Calculated values of maximum atomic spin moment, change in volume per atom and distance to the site's neighbours, point defects in crystals that contain germanium

For 8 point defects in crystals that contain germanium, the maximum atomic spin moment, change in volume per atom and distance to the site's neighbours were calculated with PBEsol in Quantum ESPRESSO 7.5. The results are given below.

| crystal | crystal structure | defect | max. spin moment of an atom (μB) | change in volume (%) | mean distance to neighbours (Å) |
|---|---|---|---|---|---|
| Si2GeO6 | C2 | 12.5% Al | 0.15 | 2.01 | 1.746 |
| Si5GeN8 | Pm | 6.25% C | 0.37 | 1.46 | 1.813 |
| Hf3Ge3N8 | R3 | C-doped, cell of 28 atoms | 0.48 | 1.46 | 2.019 |
| Ge3N4 | I-43d | C-doped, cell of 28 atoms | 0.41 | 1.04 | 1.902 |
| Si3GeO8 | C2/m | 6.25% N | 0.53 | 0.87 | 1.826 |
| TiSi2GeO8 | Immm | F-doped, cell of 36 atoms | 0.21 | 0.80 | 2.031 |
| Ge2SiN4 | I-42d | Ga-doped, cell of 28 atoms | 0.07 | 0.78 | 1.910 |
| Si2GeN4 | Pm | 4.17% C | 0.37 | 0.75 | 1.833 |

At 0.53 μB, the maximum atomic spin moment of Si3GeO8 with 6.25% N is the largest in the set. The maximum atomic spin moment of Ga-doped Ge2SiN4, 0.07 μB, is the smallest. The change in volume per atom and the maximum atomic spin moment show no clear relation in this table.